**Calculated density and volume per atom of crystals that contain tungsten**

Here we summarize PET-OMat-S calculations in UPET of the density and volume per atom for 20 crystals that contain tungsten. Unlike the other columns, the mean atomic mass is taken from the formula rather than calculated.

<table>
<tr><th>crystal</th><th>mean atomic mass (u)</th><th>density (g/cm³)</th><th>volume per atom (Å³)</th></tr>
<tr><td>Mg2CrWO8 (Amm2)</td><td>34.37</td><td>4.271</td><td>13.36</td></tr>
<tr><td>KEuHfWO6 (F-43m)</td><td>64.94</td><td>7.924</td><td>13.61</td></tr>
<tr><td>W3MoSi8 (C2/m)</td><td>72.68</td><td>8.840</td><td>13.65</td></tr>
<tr><td>WMoC2 (R-3m)</td><td>75.95</td><td>12.039</td><td>10.48</td></tr>
<tr><td>W3Si4Ge2 (Fmm2)</td><td>89.90</td><td>10.489</td><td>14.23</td></tr>
<tr><td>AlWAs (I4mm)</td><td>95.25</td><td>10.323</td><td>15.32</td></tr>
<tr><td>WC (wurtzite)</td><td>97.93</td><td>12.692</td><td>12.81</td></tr>
<tr><td>Ta2WN3 (P-6m2)</td><td>97.96</td><td>15.084</td><td>10.78</td></tr>
<tr><td>Cr3Ga2W3 (Pmm2)</td><td>105.87</td><td>12.462</td><td>14.11</td></tr>
<tr><td>PdWGe2 (P2_1)</td><td>108.88</td><td>11.428</td><td>15.82</td></tr>
<tr><td>Pd3W3Si2Ge (P-6)</td><td>111.06</td><td>12.399</td><td>14.87</td></tr>
<tr><td>VW (P4/mmm)</td><td>117.39</td><td>13.126</td><td>14.85</td></tr>
<tr><td>NbWMo (Fmm2)</td><td>124.23</td><td>12.381</td><td>16.66</td></tr>
<tr><td>CoIrW2Mo4 (Pm)</td><td>125.33</td><td>13.736</td><td>15.15</td></tr>
<tr><td>W2B (I4/mcm)</td><td>126.16</td><td>16.851</td><td>12.43</td></tr>
<tr><td>W3Mo4 (R-3m)</td><td>133.62</td><td>13.514</td><td>16.42</td></tr>
<tr><td>Ta2WMo2 (Cm)</td><td>147.53</td><td>14.635</td><td>16.74</td></tr>
<tr><td>AgW2 (I4/mmm)</td><td>158.52</td><td>15.960</td><td>16.49</td></tr>
<tr><td>Ta3NbW4 (Pmmm)</td><td>171.39</td><td>16.629</td><td>17.11</td></tr>
<tr><td>Au7W (Fm-3m)</td><td>195.33</td><td>18.291</td><td>17.73</td></tr>
</table>

The volume per atom spans from 10.48 Å³ for WMoC2 to 17.73 Å³ for Au7W. The mean atomic mass and the volume per atom tend to move in the same direction here, so crystals with a higher mean atomic mass generally have a larger volume per atom. One exception is W2B, with a mean atomic mass of 126.16 u and a volume per atom of 12.43 Å³, compared with AlWAs, with a mean atomic mass of 95.25 u and a volume per atom of 15.32 Å³. Its mean atomic mass is higher, but its volume per atom is smaller. A second exception is Ta2WN3 against W3MoSi8: Ta2WN3 has the higher mean atomic mass (97.96 u against 72.68 u), yet its volume per atom of 10.78 Å³ is smaller than the 13.65 Å³ of W3MoSi8.